This memo covers 8 point defects in crystals that contain arsenic. For each, maximum shift of a host atom, defect formation energy and outward shift of the neighbours were calculated with PET-OMat-S, using UPET 0.3.1.

<table>
<tr><th>crystal</th><th>crystal structure</th><th>defect</th><th>max. shift of a host atom (Å)</th><th>defect formation energy (eV)</th><th>mean outward shift of neighbours (Å)</th></tr>
<tr><td>Ga2BiAs</td><td>C222</td><td>Bi vacancy, −1.5% biaxial strain in the (110) plane, cell of 31 atoms</td><td>0.8</td><td>1.06</td><td>-0.51</td></tr>
<tr><td>Mg3Cu2As2Te</td><td>P4/mmm</td><td>Te vacancy, cell of 31 atoms</td><td>0.5</td><td>2.04</td><td>-0.24</td></tr>
<tr><td>AlB3As2P2</td><td>R3m</td><td>Al vacancy, cell of 31 atoms</td><td>0.3</td><td>1.69</td><td>-0.27</td></tr>
<tr><td>AlIn2SbAs2</td><td>P3m1</td><td>Sb-on-Al antisite, cell of 24 atoms</td><td>0.3</td><td>1.43</td><td>0.21</td></tr>
<tr><td>GaIn3As3P</td><td>Pmm2</td><td>P-on-In antisite (next to 4 As), cell of 32 atoms</td><td>0.2</td><td>1.77</td><td>-0.15</td></tr>
<tr><td>AlGaAsP</td><td>Pmm2</td><td>Al-on-P antisite, cell of 32 atoms</td><td>0.2</td><td>3.18</td><td>0.14</td></tr>
<tr><td>AlGaIn3As5</td><td>R3m</td><td>In-on-As antisite (next to 3 Al and 1 In), cell of 30 atoms</td><td>0.2</td><td>2.44</td><td>0.15</td></tr>
<tr><td>Ca3As2P</td><td>P-62m</td><td>Ca vacancy (site 2 of 2), cell of 35 atoms</td><td>0.2</td><td>3.80</td><td>0.09</td></tr>
</table>

The defect formation energy ranges from 1.06 eV for the Bi vacancy in Ga2BiAs to 3.80 eV for the Ca vacancy in Ca3As2P. The trend is negative. Crystals whose defect formation energy is higher usually show a smaller maximum shift of a host atom. An exception: the Te vacancy in Mg3Cu2As2Te has a higher defect formation energy than the Al vacancy in AlB3As2P2 (2.04 eV, 1.69 eV), but a larger maximum shift of a host atom (0.5 Å, 0.3 Å).

Defects are taken as neutral, and atoms are exchanged with the pure elements in the energies given.